# Band gaps of crystals that contain sulfur

This table holds the calculated band gaps of 9 crystals that contain sulfur. The calculations were done in Elk at the WC level. For the geometry, we used structures that had already been relaxed with PBE. The column with the mean atomic mass needs no calculation, since the formula alone determines it.

```
crystal  structure  mean atomic mass (u)  band gap (eV)
Zn2SeS      P6_3mc                    60           1.20
Al2CS          R3m                    25           0.84
Cd4Se3S      P-43m                    90           0.44
PbS      rock salt                   120           0.38
SrSnS3         R3m                    61           0.32
CuAgS         Cmcm                    68           0.19
Ni2SeS       P-4m2                    57           0.00
Hg2SeS        R-3m                   128           0.00
Fe2SeS        C222                    56           0.00
```

For these crystals, the mean atomic mass and the band gap appear to be unrelated. A similar mean atomic mass does not guarantee a similar band gap. Zn2SeS and SrSnS3 have 60 u and 61 u, but 1.20 eV and 0.32 eV.